Survey of crystals that contain sodium with respect to effective electron mass and minimum direct gap

Calculations with LDA in Quantum ESPRESSO were carried out for 10 crystals that contain sodium. The table gives the resulting effective electron mass and minimum direct gap. Prior to these calculations, all structures were relaxed with PBEsol.

```
crystal            electron mass (mₑ)  minimum direct gap (eV)
NaSbTeSe (R3m)                    0.1                    1.185
Cs2NaYCl6 (Fm-3m)                 1.3                    4.930
KNaTe (P4/nmm)                    0.2                    1.824
NaCNO (R3m)                       0.6                    4.355
NaAlO2 (P6_3/mmc)                 0.4                    1.710
CsNaH2 (R-3m)                     0.5                    2.132
NaIn2AgS4 (C2/m)                  0.1                    0.858
NaLaSe2 (R-3m)                    0.6                    2.538
NaCO2 (P2_1/c)                    2.9                    3.355
NaTlO2 (R-3m)                     0.2                    0.691
```

Of the crystals in the table, Cs2NaYCl6 has the largest minimum direct gap at 4.930 eV, and NaTlO2 the smallest at 0.691 eV. In general, the effective electron mass is larger where the minimum direct gap is larger, with some exceptions. Not every pair follows the trend, however. NaSbTeSe has a larger minimum direct gap than NaTlO2, with 1.185 eV compared with 0.691 eV, but its effective electron mass of 0.1 mₑ is smaller than the 0.2 mₑ of NaTlO2.

Whether all of these crystals can actually be prepared is not determined by the calculations, and several of them exist only on paper.